# Results for crystals of three elements: Young's moduli

Using UPET with PET-OMat-S, I calculated the Young's moduli of 10 crystals of three elements, as listed below. The mean atomic mass did not need a calculation and simply followed from the chemical formula.

```
crystal	structure	Young's modulus (GPa)	mean atomic mass (u)
Sn5Te4Se	R-3m	52.4	118
In5As2P3	I-4m2	73.7	82
Al4GaSb5	R3m	70.6	79
AlGa2As3	Imm2	97.1	65
Hf3GeO8	C2	44.6	61
BaSrSi4	P-3m1	87.6	56
ScIn2N3	P-3m1	242.6	53
Al3Ni2Cu3	C2/m	133.4	49
Al3GaFe2	C2	154.4	44
Sc5GaN6	C2/m	310.0	32
```

The Young's modulus and the mean atomic mass tended to move in opposite directions: where the Young's modulus was higher, the mean atomic mass was mostly lower. This did not hold for In5As2P3 compared with Hf3GeO8. With a higher Young's modulus of 73.7 GPa against 44.6 GPa, In5As2P3 still had a higher mean atomic mass, 82 u against 61 u. Of all the crystals in the table, Sc5GaN6 came out with the highest Young's modulus, 310.0 GPa, while Hf3GeO8 came out with the lowest Young's modulus, 44.6 GPa.